# Computed volume per atom and formation energy for a set of crystals that contain lithium

The table lists the volume per atom and formation energy of 11 crystals that contain lithium, calculated with PET-OMat-S in UPET 0.3.1.

```
crystal         structure  volume per atom (Å³)  formation energy (eV/atom)
LiGa3          Cu3Au type                 16.92                       -0.18
Na3LiCl4            P-43m                 27.81                       -1.90
LiZn            CsCl type                 14.70                       -0.17
Ca4LiGaAs4             Cm                 24.64                       -0.99
Li2TiAu            P4/mmm                 15.95                       -0.04
LiFe3Co3SiGe3         R3m                 12.32                       -0.23
Li2MgZnH6           Fm-3m                  9.93                       -0.06
Rb2Li2SeS            Pmm2                 25.70                       -1.19
LiZr4AlC2           P-6m2                 18.08                       -0.53
LiScC2             P4/nmm                 10.79                       -0.34
Li4InGe             P-6m2                 17.33                       -0.26
```

The volume per atom ranged from 9.93 Å³ for Li2MgZnH6 to 27.81 Å³ for Na3LiCl4. In most cases, a higher formation energy was accompanied by a smaller volume per atom. For LiGa3 and LiScC2, the relation was reversed: LiGa3 had the higher formation energy (-0.18 eV/atom, compared with -0.34 eV/atom), yet its volume per atom (16.92 Å³) was larger than that of LiScC2 (10.79 Å³).